Crystals of space group Fm-3m: minimum direct gaps

We compute the minimum direct gaps of 10 crystals of space group Fm-3m with WC, using GPAW, and collect the results in the table. We take the crystal structures as relaxed with r2SCAN and do not relax them again. The mean atomic mass does not come from the calculations but follows from the formula.

```
crystal     minimum direct gap (eV)  mean atomic mass (u)
Cs2PtI6                       0.526                135.81
Cs2NaBiCl6                    3.785                 71.05
Ba2ZrPbO6                     2.346                 66.91
Cs2LiBiCl6                    3.832                 69.44
Sr6BiSbN2                     0.289                 88.45
Sr6BiAsN2                     0.390                 83.76
Rb2PtI6                       0.380                125.27
Ca2TiSnO6                     3.186                 34.27
Sr6BiPN2                      0.418                 79.37
Sr2TiSnO6                     3.144                 43.78
```

Crystals with a higher mean atomic mass mostly have a smaller minimum direct gap. One exception involves Cs2PtI6 and Sr6BiSbN2. The mean atomic mass of Cs2PtI6 is higher (135.81 u against 88.45 u), but its minimum direct gap is larger (0.526 eV against 0.289 eV). Going down the group in Sr6BiPN2 0.418 eV, Sr6BiAsN2 0.390 eV, Sr6BiSbN2 0.289 eV, the minimum direct gap decreases every time. Such calculations cannot settle whether each crystal here can be made, and a few of them exist only on paper.